The following table lists 12 crystals that contain barium together with their mean nearest-neighbour distance and formation energy, values that were obtained from PET-OMAD-S calculations carried out in UPET 0.3.1. Whereas the other quantities were calculated, the mean atomic mass is obtained directly from the formula of each crystal.

```
crystal        structure  mean nearest-neighbour distance (Å)  mean atomic mass (u)  formation energy (eV/atom)
BaGe2Pb             C2/m                               2.9841                 122.4                       -0.30
BaAl2Si2            Pnma                               2.6633                  49.5                       -0.31
BaAlGa             P-6m2                               2.9132                  78.0                       -0.33
Ba2Li2Cd3Sn3          Cm                               2.8981                  98.2                       -0.40
BaSr2Al3Ge3H3         R3                               2.1303                  51.2                       -0.55
Ba4BiSb             I4mm                               3.5483                 146.7                       -0.83
Ba5As3H         P6_3/mcm                               3.1657                 101.4                       -1.01
BaMg3S4            Pm-3m                               2.8185                  42.3                       -1.31
Ba3PbTe4           Pm-3m                               3.4179                 141.2                       -1.38
BaSrPI               R3m                               3.1660                  95.7                       -1.49
Ba2ScTaS6            R-3                               2.5716                  69.3                       -1.75
Ba3MgS4            Pm-3m                               3.0817                  70.6                       -1.75
```

Within this set, Ba4BiSb has the largest mean nearest-neighbour distance, at 3.5483 Å, whereas BaSr2Al3Ge3H3 has the smallest mean nearest-neighbour distance, at 2.1303 Å. In most cases, a crystal whose mean nearest-neighbour distance is larger than that of another also has the higher mean atomic mass of the two, though some pairs depart from this pattern. The comparison between BaSrPI and BaGe2Pb does not fit this picture. The mean nearest-neighbour distance of BaSrPI is 3.1660 Å, larger than the 2.9841 Å of BaGe2Pb, but the mean atomic mass of BaSrPI is lower, at 95.7 u compared with 122.4 u. Likewise, Ba3MgS4 has a larger mean nearest-neighbour distance than Ba2Li2Cd3Sn3, with 3.0817 Å as opposed to 2.8981 Å, but its mean atomic mass is lower: 70.6 u for Ba3MgS4 and 98.2 u for Ba2Li2Cd3Sn3.